Calculated values (PBEsol, GPAW 26.7.0) of the volume per atom, density of states near the Fermi level and formation energy for 10 crystals that contain silver follow. The mean atomic mass column follows directly from each formula.

| crystal | structure | volume per atom (Å³) | DOS within 0.2 eV of the Fermi level (states/eV per atom) | formation energy (eV/atom) | mean atomic mass (u) |
|---|---|---|---|---|---|
| NaAgB2Te4 | I422 | 22.28 | 0.09 | 0.1006 | 83 |
| ZnAg | R-3m | 15.35 | 0.27 | -0.0437 | 87 |
| AgRu | R-3m | 14.82 | 1.30 | 0.5514 | 104 |
| AgAu4Sn | P-6m2 | 18.22 | 0.23 | -0.0505 | 169 |
| Co5CuAg2 | P3m1 | 12.27 | 0.82 | 0.2522 | 72 |
| NiCu2Ag3Sn2 | Amm2 | 15.87 | 0.41 | 0.0226 | 93 |
| MgAgAs | half-Heusler | 19.85 | 0.11 | -0.2314 | 69 |
| Mg4AgAs3 | P-6m2 | 21.89 | 0.26 | -0.2078 | 54 |
| Ga2Ag3Au3 | P-6m2 | 16.62 | 0.35 | -0.0909 | 132 |
| InAg3 | P-3m1 | 18.14 | 0.30 | 0.0281 | 110 |

As a rule, a higher density of states near the Fermi level goes with a smaller volume per atom, though not in every case. Ga2Ag3Au3 goes against this: its density of states near the Fermi level is higher than that of ZnAg (0.35 states/eV per atom against 0.27 states/eV per atom), yet its volume per atom is larger (16.62 Å³ against 15.35 Å³). Density of states near the Fermi level ranges from 0.09 states/eV per atom for NaAgB2Te4 to 1.30 states/eV per atom for AgRu.